Mean nearest-neighbour distance, density of states near the Fermi level and formation energy computed for crystals that contain hafnium

For 9 crystals that contain hafnium, the table reports mean nearest-neighbour distance, density of states near the Fermi level and formation energy as obtained from calculations with PBEsol. These calculations were carried out in VASP. The mean atomic mass is not a calculated result. It follows directly from the chemical formula.

```
crystal	mean nearest-neighbour distance (Å)	mean atomic mass (u)	DOS within 0.2 eV of the Fermi level (states/eV per atom)	formation energy (eV/atom)
Hf4Si3Ge (P2/m)	2.71	108.86	0.44	-0.537
Hf2SeS (Imm2)	2.62	117.00	0.07	-1.452
Hf2TiNbN4 (R3m)	2.18	69.22	0.37	-1.773
ZrHf2Ti2N5 (R3m)	2.18	61.40	0.34	-1.935
HfTaC2 (P-3m1)	2.29	95.87	0.29	-0.409
HfTaCN (R3m)	2.22	96.36	0.29	-1.262
Hf3Co3SiGe2 (P-62m)	2.50	98.40	0.70	-0.767
HfSnPbC (P3m1)	2.44	129.10	0.57	0.673
Hf4AlGa3 (Pmmm)	2.90	118.76	0.70	-0.422
```

HfSnPbC shows the highest formation energy in the table, with 0.673 eV/atom. ZrHf2Ti2N5 lies at the other end, with −1.935 eV/atom. The data show a tendency for the formation energy and the mean atomic mass to move together. A crystal with a higher formation energy mostly has a higher mean atomic mass. The trend does not hold for HfTaC2 relative to Hf2SeS. The formation energy is higher for HfTaC2 (−0.409 eV/atom) than for Hf2SeS (−1.452 eV/atom). The mean atomic mass of HfTaC2 (95.87 u) is nonetheless lower than that of Hf2SeS (117.00 u).